Maximum zone-centre phonon frequency without LO shift and elastic constant C11 of crystals that contain tin

Here are calculated values for 9 crystals that contain tin, covering maximum zone-centre phonon frequency without LO shift and elastic constant C11, obtained with SevenNet-0 using SevenNet 0.13.0. The mean atomic mass in the table is not a calculated result but follows directly from the formula.

| crystal | structure | mean atomic mass (u) | max. phonon at Γ, no LO shift (cm⁻¹) | C11 (GPa) |
|---|---|---|---|---|
| SrCaSn2O6 | P4/mmm | 46 | 746.54 | 271.8 |
| TiCu2SnO6 | R3 | 39 | 619.12 | 197.1 |
| MgCdSn2O6 | R3 | 47 | 582.73 | 239.9 |
| Cu2GeSnO6 | R3 | 41 | 569.30 | 233.8 |
| CuSnO3 | R-3 | 46 | 523.69 | 207.5 |
| Mg2SiSnP4 | I-4 | 40 | 405.92 | 93.8 |
| Mo3Sn | P6_3/mmc | 102 | 201.97 | 222.3 |
| Fe3Sn | Fm-3m | 72 | 182.25 | 132.2 |
| SnPb6Se7 | R-3 | 137 | 121.76 | 65.0 |

- On the whole, a higher maximum zone-centre phonon frequency without LO shift goes along with a higher elastic constant C11 in this set.
- One pair that goes against the trend is TiCu2SnO6 and Cu2GeSnO6. The maximum zone-centre phonon frequency without LO shift is 619.12 cm⁻¹ for TiCu2SnO6 and 569.30 cm⁻¹ for Cu2GeSnO6, while the elastic constant C11 is 197.1 GPa and 233.8 GPa, so the elastic constant C11 of TiCu2SnO6 is lower despite its higher maximum zone-centre phonon frequency without LO shift.
- Of all the entries, SrCaSn2O6 shows the highest elastic constant C11 (271.8 GPa) and SnPb6Se7 the lowest (65.0 GPa).

Keep in mind that this kind of calculation says nothing about whether every one of these crystals can be made. Some are known only on paper.